Distance to the site's neighbours and change in volume per atom of antimony-doped crystals: calculated values

This table collects distance to the site's neighbours and change in volume per atom for 10 antimony-doped crystals, all obtained from PBEsol calculations in VASP 6.6.1.

\begin{tabular}{lrrrr}
\hline
crystal & crystal structure & defect & mean distance to neighbours (Å) & change in volume (\%) \\
\hline
Mn2P & P-62m & Sb-doped, cell of 27 atoms & 2.4897 & 4.3 \\
Ba2ZnTeO6 & Fm-3m & Sb-doped, cell of 40 atoms & 2.1432 & 4.2 \\
SiC & zinc blende & Sb-doped, cell of 54 atoms & 2.3156 & 4.0 \\
ZnGeCS & I2\_12\_12\_1 & Sb-doped, cell of 32 atoms & 2.5574 & 2.5 \\
Si3Ge4Sn & Amm2 & Sb-doped, cell of 32 atoms & 2.6563 & 1.9 \\
Mg2Zn2SeS3 & P3m1 & Sb-doped, +1.6\% biaxial strain in the (0001) plane, cell of 32 atoms & 2.5724 & 1.3 \\
KLiSnN2 & P-4m2 & Sb-doped, cell of 30 atoms & 2.0601 & 1.1 \\
CsRbSnI6 & F-43m & Sb-doped, cell of 36 atoms & 2.9082 & 0.3 \\
Au2Pb & cubic Laves & Sb-doped, cell of 24 atoms & 3.3098 & -0.4 \\
Pb2SeS & R-3m & Sb-doped, +1.5\% biaxial strain in the (0001) plane, cell of 28 atoms & 2.8484 & -0.9 \\
\hline
\end{tabular}

The distance to the site's neighbours ranges from 2.0601 Å for Sb-doped KLiSnN2 to 3.3098 Å for Sb-doped Au2Pb. Most crystals with a larger change in volume per atom show a smaller distance to the site's neighbours. The tendency does not hold for Sb-doped Mn2P and Sb-doped KLiSnN2. Although Sb-doped Mn2P has the larger change in volume per atom, 4.3 % against 1.1 %, its distance to the site's neighbours of 2.4897 Å is larger than the 2.0601 Å of Sb-doped KLiSnN2.